Calculated band gap, maximum atomic spin moment and volume per atom for crystals that contain manganese

We calculated the band gap, maximum atomic spin moment and volume per atom of 10 crystals that contain manganese with r2SCAN, using GPAW. The results are summarized in the table.

<table>
<tr><th>crystal</th><th>structure</th><th>band gap (eV)</th><th>max. spin moment of an atom (μB)</th><th>volume per atom (Å³)</th></tr>
<tr><td>MnGaCo2</td><td>Heusler</td><td>0.0</td><td>2.91</td><td>11.5</td></tr>
<tr><td>KMnAgCl6</td><td>P312</td><td>0.6</td><td>3.06</td><td>27.7</td></tr>
<tr><td>MnGa4Ir3</td><td>Im-3m</td><td>0.0</td><td>3.23</td><td>13.9</td></tr>
<tr><td>MnAlAu2</td><td>Heusler</td><td>0.0</td><td>3.97</td><td>16.3</td></tr>
<tr><td>MnCo2Se4</td><td>C2/m</td><td>0.0</td><td>4.04</td><td>18.2</td></tr>
<tr><td>NaMnBi</td><td>P4/nmm</td><td>0.8</td><td>4.09</td><td>26.2</td></tr>
<tr><td>RbMnBi</td><td>P4/nmm</td><td>0.8</td><td>4.19</td><td>33.8</td></tr>
<tr><td>CsMnBi</td><td>P4/nmm</td><td>0.9</td><td>4.20</td><td>36.5</td></tr>
<tr><td>CsMnI3</td><td>P6_3/mmc</td><td>2.8</td><td>4.36</td><td>41.4</td></tr>
<tr><td>MnSeO4</td><td>Cmcm</td><td>1.1</td><td>4.46</td><td>13.3</td></tr>
</table>

On the whole, the band gap and the maximum atomic spin moment rise together: a larger band gap mostly goes with a larger maximum atomic spin moment. The trend does not hold for KMnAgCl6 and MnCo2Se4. Although KMnAgCl6 has a larger band gap (0.6 eV versus 0.0 eV), its maximum atomic spin moment is smaller, at 3.06 μB compared with 4.04 μB.